Calculated maximum gap near the Fermi level and defect formation energy for point defects in crystals that contain oxygen

Listed here are 12 point defects in crystals that contain oxygen with their maximum gap near the Fermi level and defect formation energy, as calculated with PBEsol in the unnamed code.

```
crystal	crystal structure	defect	max. gap near the Fermi level (eV)	defect formation energy (eV)
VSeO4	P2_1/c	Se vacancy, cell of 47 atoms	1.34	-0.703
InCu7O4	C2/m	In-on-Cu antisite (site 2 of 4), cell of 36 atoms	0.23	-0.173
CsIO3	R3m	O vacancy, cell of 34 atoms	1.63	1.848
NaLiTaNbO6	R3	Nb-on-Na antisite, cell of 40 atoms	2.98	2.971
Si2GeSnO8	P1	O vacancy (site 6 of 8), cell of 23 atoms	3.21	3.917
KTaO3	cubic perovskite	K vacancy, cell of 39 atoms	2.21	4.446
PbTiO3	P4mm	Pb vacancy, +2% biaxial strain in the (001) plane, cell of 39 atoms	1.85	4.519
ScNbPb2O6	Amm2	O vacancy (next to 1 Nb), cell of 29 atoms	1.51	5.107
SrTiO3	I4/mcm	O vacancy (6-fold site), cell of 39 atoms	2.24	5.288
Al2O3	C2/m	O vacancy (site 2 of 3), cell of 29 atoms	3.45	6.734
ZrHfO4	P-4m2	Hf vacancy, cell of 23 atoms	3.06	16.606
ZrO2	I4_1/amd	Zr vacancy, cell of 29 atoms	3.41	17.931
```

The highest defect formation energy in the table belongs to the Zr vacancy in ZrO2 (17.931 eV), the lowest to the Se vacancy in VSeO4 (-0.703 eV). On the whole, the maximum gap near the Fermi level is larger where the defect formation energy is higher. The maximum gap near the Fermi level of the O vacancy in ScNbPb2O6 is smaller than that of the Nb-on-Na antisite in NaLiTaNbO6 (1.51 eV against 2.98 eV), even though the O vacancy in ScNbPb2O6 has the higher defect formation energy (5.107 eV against 2.971 eV). Likewise, the O vacancy in SrTiO3 runs against the tendency when set beside the O vacancy in Si2GeSnO8: its defect formation energy is higher (5.288 eV against 3.917 eV), while its maximum gap near the Fermi level is smaller (2.24 eV against 3.21 eV).